### Basal-plane lattice thermal conductivity at 300 K and density of crystals that contain gallium

The table lists 8 crystals that contain gallium with their basal-plane lattice thermal conductivity at 300 K and density. Every value comes from my PET-OMat-S+D3(BJ) calculations in UPET.

```
crystal     structure  basal-plane lattice thermal conductivity at 300 K (W/(m K))  density (g/cm³)
GaCuO2           R-3m                                                        16.44            6.177
AlGaIn2Sb4      P-4m2                                                         9.87            5.296
NbGaO4          I-4m2                                                         6.47            4.993
GaAlSb2         P-4m2                                                        32.92            4.871
Al5GaSb6         P3m1                                                        28.90            4.449
Al2GaN3         I-4m2                                                       141.45            4.254
AlGaIn2P4       P-4m2                                                        38.86            4.111
Al5GaP6          P3m1                                                        54.62            2.669
```

The spread in basal-plane lattice thermal conductivity at 300 K is set by Al2GaN3, at 141.45 W/(m K), and NbGaO4, at 6.47 W/(m K). I see a general trend: a higher density usually comes with a lower basal-plane lattice thermal conductivity at 300 K. GaCuO2 and NbGaO4 don't fit the trend. Although GaCuO2 has the higher density (6.177 g/cm³ versus 4.993 g/cm³), its basal-plane lattice thermal conductivity at 300 K is higher: 16.44 W/(m K) against 6.47 W/(m K).